The longitudinal speed of sound and Young's modulus of 15 crystals that contain tungsten were calculated with PET-OMat-S in UPET and are listed below.

```
crystal            longitudinal speed of sound (km/s)  Young's modulus (GPa)
WSiGe2O8 (C2)                                   2.926                   33.1
Nb3W (P2/m)                                     4.584                   69.3
Li4WO4 (I4/m)                                   5.061                   86.5
WMoO6 (P-1)                                     4.176                   88.4
WMoO6 (P2_1)                                    4.905                  122.0
Ta2Nb2WSi5 (R-3m)                               5.036                  131.5
Cr7W6 (R-3m)                                    5.007                  195.2
Ta3WO8 (Pmmm)                                   5.809                  211.8
Cr3Al2WC2 (P3m1)                                6.633                  274.0
TaCr2WP4 (Amm2)                                 6.243                  282.3
Hf3W3CN5 (P3m1)                                 5.555                  313.9
Co3W (Cu3Au type)                               5.741                  329.8
CrW7 (C2/m)                                     5.104                  347.7
W3MoSi7Ge (Pm)                                  6.686                  366.8
Hf3VWC5 (R3m)                                   6.439                  440.1
```

- The Young's modulus tends to be higher where the longitudinal speed of sound is higher.
- Cr3Al2WC2 and CrW7 go against this. Cr3Al2WC2 has the higher longitudinal speed of sound (6.633 km/s against 5.104 km/s), yet its Young's modulus is lower: 274.0 GPa against 347.7 GPa.
- Of the crystals, 5 contain oxygen. Their mean Young's modulus is 108.4 GPa, against 275.1 GPa for the others.